Crystals of four elements, calculated minimum direct gaps

For 9 crystals of four elements, the table lists minimum direct gaps as calculated at the AM05 level in ABINIT 10.8.3. Structural relaxation was done separately, with PBEsol, before these runs. Unlike the other columns, the mean atomic mass is fixed by the formula.

| crystal | structure | mean atomic mass (u) | minimum direct gap (eV) |
|---|---|---|---|
| Al4SbAsP2 | Pmm2 | 46 | 0.7 |
| ScGaCu2O4 | P-3m1 | 38 | 1.5 |
| K2TaNbO6 | P4/mmm | 45 | 2.0 |
| KLaTi2O6 | P4/mmm | 37 | 2.1 |
| SrTi2SnO6 | P4/mmm | 40 | 1.1 |
| Ga4SbAsP2 | Pmm2 | 67 | 0.4 |
| LuYSi2O7 | C2 | 39 | 4.9 |
| ZnSiSbAs | I2_12_12_1 | 73 | 0.3 |
| YScSi2O7 | C2 | 27 | 5.0 |

At the top end of minimum direct gap is YScSi2O7 with 5.0 eV. At the bottom end is ZnSiSbAs with 0.3 eV. As a rule, a higher mean atomic mass goes with a smaller minimum direct gap here, with some exceptions. The tendency does not hold for K2TaNbO6 and ScGaCu2O4. Although K2TaNbO6 has the higher mean atomic mass, 45 u compared with 38 u, its minimum direct gap of 2.0 eV is larger than the 1.5 eV of ScGaCu2O4. Taking only the 3 crystals that contain arsenic, the mean minimum direct gap is 0.5 eV, compared with 2.8 eV for all other entries.